## Calculated band gap, density of states near the Fermi level, work function and surface energy for films that contain hafnium

Below are band gap, density of states near the Fermi level, work function and surface energy of 6 films that contain hafnium. None of the values is measured. They were computed in the unnamed plane-wave code with r2SCAN+D3(BJ).

```
crystal	crystal structure	film	band gap (eV)	DOS within 0.2 eV of the Fermi level (states/eV per atom)	work function (eV)	surface energy (J/m²)
HfCd(110)	P4/nmm	8.6 Å	0.00	0.743	3.8	1.80
HfP(11-20)	P6_3/mmc	9.1 Å	0.00	0.458	3.9	2.17
HfRh3(111)	Cu3Au type	11.2 Å	0.00	0.924	4.5	2.78
Hf4N3(100)	I4/mmm	11.2 Å	0.00	0.417	2.8	2.01
HfAl2(10-10)	P6_3/mmc	4.5 Å	0.00	0.720	3.9	2.07
HfTaNbC3(010)	Imm2	6.7 Å	0.00	0.234	3.2	2.03
```

The highest surface energy belongs to HfRh3(111), at 2.78 J/m². The lowest belongs to HfCd(110), at 1.80 J/m². Sorting by work function roughly sorts by surface energy too. The crystals with a larger work function mostly show a higher surface energy. Compare HfCd(110) with Hf4N3(100). The work function of HfCd(110) is larger, at 3.8 eV against 2.8 eV. The surface energy of HfCd(110) is lower, at 1.80 J/m² against 2.01 J/m². This breaks the trend.